The following table collects the calculated ionisation energy and electron affinity of 6 films that contain selenium. The calculations were carried out in the unnamed plane-wave code at the r2SCAN+D3(BJ)-ATM level. Before these calculations, the structures were relaxed with r2SCAN.

```
crystal             crystal structure    film  ionisation energy (eV)  electron affinity (eV)
Zn4SeS3(11-20)                   P3m1   9.6 Å                    6.20                   3.324
Cu2GeSe3(010)                      Cc  11.9 Å                    4.90                   4.588
Cd3Hg2Se2S3(11-20)                R3m   6.4 Å                    5.81                   4.290
HfGeSe(100)                    P4/nmm  11.1 Å                    4.46                   4.384
MgCd5SeS5(10-10)                 P31m  12.4 Å                    6.37                   4.102
ZnCdSe2(11-20)                   P3m1   8.2 Å                    6.10                   3.881
```

Of all crystals listed, MgCd5SeS5(10-10) has the highest ionisation energy (6.37 eV) and HfGeSe(100) the lowest (4.46 eV). Crystals with a larger electron affinity tend to have a lower ionisation energy.

Of Cu2GeSe3(010) and HfGeSe(100), it is Cu2GeSe3(010) that has the larger electron affinity (4.588 eV, against 4.384 eV for HfGeSe(100)). Its ionisation energy, however, is higher: 4.90 eV against 4.46 eV. A mean ionisation energy of 6.13 eV is found for the 3 crystals that contain sulfur, and one of 5.15 eV for the rest.